Below are minimum optical phonon frequency, band gap and maximum zone-centre phonon frequency without LO shift of 11 crystals of space group C2/m. None of the values is measured. They were computed in VASP with PBE.

```
crystal     min. optical phonon at Γ (cm⁻¹)  band gap (eV)  max. phonon at Γ, no LO shift (cm⁻¹)
Li2CO3                                 −130           4.48                               1447.08
Ta2Zn2O7                                −66           3.38                                908.74
MgH4Cl2O2                                56           5.33                               3490.71
Sc2AlCu3O6                               59           2.18                                685.99
Hf3TiO8                                  62           2.46                                778.81
Al5Ag                                    76           0.00                                318.40
In2Ni3Sb2                                85           0.00                                210.87
Sc2AlGaN4                               137           1.14                                644.83
W2MoSi6                                 158           0.00                                432.66
TiAl6Mo                                 165           0.00                                361.09
WSi3O8                                  169           0.00                                846.55
```

No crystal here exceeds WSi3O8 in minimum optical phonon frequency, at 169 cm⁻¹. None falls below Li2CO3, at −130 cm⁻¹. The trend is negative. A larger band gap usually comes with a lower minimum optical phonon frequency. Sc2AlGaN4 goes against this trend. Its band gap is larger than that of Al5Ag, 1.14 eV against 0.00 eV. Yet its minimum optical phonon frequency is higher, 137 cm⁻¹ against 76 cm⁻¹. Of the crystals listed, 6 contain oxygen. On average, their minimum optical phonon frequency is 25 cm⁻¹. For the others it is 124 cm⁻¹. Read negative phonon frequencies in the table as imaginary frequencies. Their presence means that the structure is not stable in this form.